Data for crystals that contain tantalum: volume per atom, formation energy and c-axis product of resistivity and mean free path

Calculations with PBEsol in Quantum ESPRESSO were performed for 9 crystals that contain tantalum, and the resulting volume per atom, formation energy and c-axis product of resistivity and mean free path are collected in the table below.

| crystal | structure | volume per atom (Å³) | formation energy (eV/atom) | c-axis product of resistivity and mean free path (×10⁻¹⁶ Ω m²) |
|---|---|---|---|---|
| TaB2 | P6/mmm | 9.027 | -0.711 | 5.592 |
| TaNbW2 | P4/mmm | 16.457 | -0.075 | 6.573 |
| TaRe2 | CdI2 type | 15.474 | -0.042 | 6.796 |
| TaW2 | CdI2 type | 16.181 | -0.088 | 8.540 |
| TiTaAl2 | I4/mmm | 15.966 | -0.335 | 10.127 |
| TiTaCN | R3m | 10.205 | -1.238 | 12.455 |
| TiTa2CN2 | P-6m2 | 10.505 | -1.087 | 13.806 |
| TaNbCN | R3m | 10.815 | -0.961 | 17.608 |
| TaVN | P4/nmm | 11.344 | -1.011 | 23.854 |

- TaVN is found to have the largest c-axis product of resistivity and mean free path in the table (23.854 ×10⁻¹⁶ Ω m²), while TaB2 has the smallest (5.592 ×10⁻¹⁶ Ω m²).
- For most entries, a higher formation energy is accompanied by a smaller c-axis product of resistivity and mean free path.
- An exception is found in TaRe2 and TaB2: TaRe2 has the higher formation energy of the two (-0.042 eV/atom against -0.711 eV/atom), yet its c-axis product of resistivity and mean free path is larger than that of TaB2 (6.796 ×10⁻¹⁶ Ω m² against 5.592 ×10⁻¹⁶ Ω m²).

Whether each of these crystals can actually be made is not established by such calculations. Some are known only on paper.